# Table of density, band gap and volume per atom for crystals that contain oxygen

For 6 crystals that contain oxygen I calculated the density, band gap and volume per atom with PBEsol, running the calculations in VASP 6.6.1. The results are in the table that follows.

```
crystal            density (g/cm³)  band gap (eV)  volume per atom (Å³)
ZnAl2O4 (I4/mmm)               4.2          0.000                 10.44
TiTaPb2O6 (Fm-3m)              9.7          0.000                 12.67
VInO3 (R3c)                    6.4          0.000                 11.07
ZnSnO3 (R3m)                   6.5          0.000                 11.85
Si3GeO8 (P3)                   2.4          4.696                 16.32
Sr2TiCrO6 (Fm-3m)              5.4          0.000                 11.35
```

A larger band gap usually goes with a lower density here.